### Results for crystals of two elements: band gaps

Calculated band gaps for 12 crystals of two elements are tabulated here. Method: SCAN, program: VASP 6.6.1. Before these runs, all structures were relaxed using r2SCAN+D3(BJ). Unlike the other columns, the mean atomic mass needs no calculation: the formula fixes it.

| crystal | structure | mean atomic mass (u) | band gap (eV) |
|---|---|---|---|
| TaSe2 | R3m | 112.96 | 0.000 |
| ZnI2 | P4_2/nmc | 106.39 | 2.809 |
| InSe | P-6m2 | 96.90 | 0.689 |
| Te2S | Fmmm | 95.75 | 0.000 |
| BiS2 | C2/m | 91.03 | 1.239 |
| WS2 | P6_3/mmc | 82.65 | 1.154 |
| ZrBr4 | P2/c | 82.17 | 3.132 |
| TaS2 | R3m | 81.69 | 0.000 |
| InS | C2/m | 73.44 | 1.394 |
| InS | P-6m2 | 73.44 | 1.139 |
| AsS2 | C2/m | 46.35 | 1.189 |
| MoO2 | rutile | 42.65 | 0.000 |

The band gap and the mean atomic mass show no clear relation in this table.